# Density, volume per atom and formation energy of crystals of space group F-43m that contain sulfur

The table below lists the density, volume per atom and formation energy of 16 crystals of space group F-43m that contain sulfur, calculated with PBEsol in VASP. The column with the mean atomic mass is derived from the formula, not from the calculated results.

| crystal | density (g/cm³) | volume per atom (Å³) | formation energy (eV/atom) | mean atomic mass (u) |
|---|---|---|---|---|
| CsLiMoS4 | 2.187 | 39.5 | −0.77 | 52.01 |
| AlBSF4 | 3.005 | 11.5 | −1.75 | 20.83 |
| MgAl4CdS8 | 3.133 | 19.0 | −1.12 | 35.79 |
| MgTi4ZnS8 | 3.468 | 18.4 | −1.32 | 38.40 |
| GaBSF4 | 3.690 | 12.1 | −1.69 | 26.94 |
| InBH4S | 3.955 | 9.7 | 0.17 | 23.10 |
| NaIn5S8 | 4.353 | 23.3 | −0.65 | 60.97 |
| Cr4FeNiS8 | 4.354 | 15.8 | −0.62 | 41.36 |
| CrFeNi4S8 | 4.932 | 14.4 | −0.47 | 42.79 |
| FeNi4CuS8 | 4.994 | 14.5 | −0.43 | 43.62 |
| Co5CuS8 | 5.187 | 14.1 | −0.54 | 43.91 |
| LiLu4ScS8 | 5.229 | 22.9 | −1.96 | 72.02 |
| Co4NiPdS8 | 5.400 | 14.4 | −0.55 | 46.95 |
| Cd8Te6SeS | 5.732 | 32.2 | −0.41 | 110.99 |
| CdHgS2 | 6.223 | 25.2 | −0.39 | 94.28 |
| AlW4S8 | 7.495 | 17.4 | −0.80 | 78.37 |

Where a crystal has a higher mean atomic mass than another, its volume per atom is in most cases larger as well. A counterexample is given by Co4NiPdS8 and MgAl4CdS8. Although Co4NiPdS8 has the higher mean atomic mass (46.95 u against 35.79 u), a smaller volume per atom is obtained for it (14.4 Å³ against 19.0 Å³). A mean volume per atom of 11.1 Å³ is obtained for the 3 crystals that contain boron, compared with 20.9 Å³ for the others. The largest volume per atom in the table is found for CsLiMoS4 (39.5 Å³), and the smallest volume per atom for InBH4S (9.7 Å³).